## Effective electron mass, effective hole mass and minimum direct gap of crystals that contain indium

Here are 8 crystals that contain indium with their effective electron mass, effective hole mass and minimum direct gap. The values come from PBEsol calculations run in FLEUR. The crystal structures were relaxed with r2SCAN beforehand. Mean atomic mass comes from the formula alone, not from the calculations.

| crystal | electron mass (mₑ) | mean atomic mass (u) | hole mass (mₑ) | minimum direct gap (eV) |
|---|---|---|---|---|
| YInCd2O5 (P6_3/mmc) | 0.21 | 57 | 1.8 | 1.0 |
| LiInO2 (I4_1/amd) | 0.29 | 38 | 1.0 | 2.5 |
| Sc2Al3InN6 (P-3m1) | 0.46 | 31 | 0.6 | 1.9 |
| Y3Sc2InN6 (P-3m1) | 0.33 | 46 | 0.6 | 1.0 |
| Y2ScInN4 (I-4m2) | 0.30 | 49 | 0.4 | 0.8 |
| AlInAsP (P3m1) | 0.08 | 62 | 0.2 | 0.7 |
| InAlSb2 (P3m1) | 0.03 | 96 | 0.1 | 0.3 |
| InAlSb2 (R3m) | 0.03 | 96 | 0.1 | 0.3 |

The 4 crystals that contain aluminium have a mean effective hole mass of 0.2 mₑ, the others one of 0.9 mₑ. As a rule, though with exceptions, the minimum direct gap is larger where the effective hole mass is larger. Compare YInCd2O5 and Sc2Al3InN6: YInCd2O5 has an effective hole mass of 1.8 mₑ and Sc2Al3InN6 one of 0.6 mₑ, so YInCd2O5 has the larger effective hole mass. Its minimum direct gap is smaller, though: 1.0 eV for YInCd2O5, 1.9 eV for Sc2Al3InN6.